Below you will find 12 crystals that contain fluorine, each with its minimum direct gap, effective electron mass and density. These numbers were calculated, not measured: the method is r2SCAN, and the program is VASP.

```
crystal     structure  minimum direct gap (eV)  electron mass (mₑ)  density (g/cm³)
RbKCa2F6        Fm-3m                      7.2               0.535            3.017
Cs2SnF6         Fm-3m                      6.7               0.708            4.332
KScF4           I-4m2                      6.5               2.826            2.750
InF3        ReO3 type                      5.4               0.430            4.006
SrIF           P4/nmm                      5.1               0.445            4.680
KInF4           I-4m2                      4.8               0.722            3.843
CdF2         fluorite                      4.2               0.401            6.332
RbKCd2F6        Fm-3m                      3.8               0.455            4.475
Cd2HgF6         P-3m1                      2.5               0.421            7.348
NaTl2RhF6       Fm-3m                      2.4               1.061            7.091
BiCN2F           Cmcm                      1.8               0.531            6.940
La2In2N3F3         Pm                      1.8               0.391            6.234
```

The highest density belongs to Cd2HgF6 (7.348 g/cm³), and the lowest to KScF4 (2.750 g/cm³). There is a tendency here: a larger minimum direct gap usually goes along with a lower density. The trend is not followed by Cd2HgF6 and La2In2N3F3. The minimum direct gap of Cd2HgF6 is larger (2.5 eV, against 1.8 eV for La2In2N3F3), while the density of Cd2HgF6, at 7.348 g/cm³, is higher than the 6.234 g/cm³ of La2In2N3F3. Likewise, Cs2SnF6 has a larger minimum direct gap than KInF4 (6.7 eV and 4.8 eV), and still its density (4.332 g/cm³) is higher than that of KInF4 (3.843 g/cm³).